Calculated values of maximum atomic spin moment and density of states near the Fermi level are given below for 6 crystals of space group Pmmm. All calculations were performed with r2SCAN+rVV10 in VASP 6.6.1. All structures had previously been relaxed using PBE.

| crystal | max. spin moment of an atom (μB) | DOS within 0.2 eV of the Fermi level (states/eV per atom) |
|---|---|---|
| Co2NiPt | 2.0 | 0.805 |
| Co2NiPd | 2.0 | 0.864 |
| FeCoNiPt | 3.2 | 0.497 |
| FeNiPdPt | 3.5 | 0.618 |
| MnZnNi2 | 3.7 | 0.358 |
| MnFeNiPt | 3.8 | 0.524 |

The mean maximum atomic spin moment is 2.4 μB for the 3 crystals that contain cobalt and 3.7 μB for all others. Where the maximum atomic spin moment is larger, the density of states near the Fermi level is usually lower. An exception is seen for FeNiPdPt and FeCoNiPt: FeNiPdPt has the larger maximum atomic spin moment of the two (3.5 μB against 3.2 μB), yet its density of states near the Fermi level is higher (0.618 states/eV per atom against 0.497 states/eV per atom).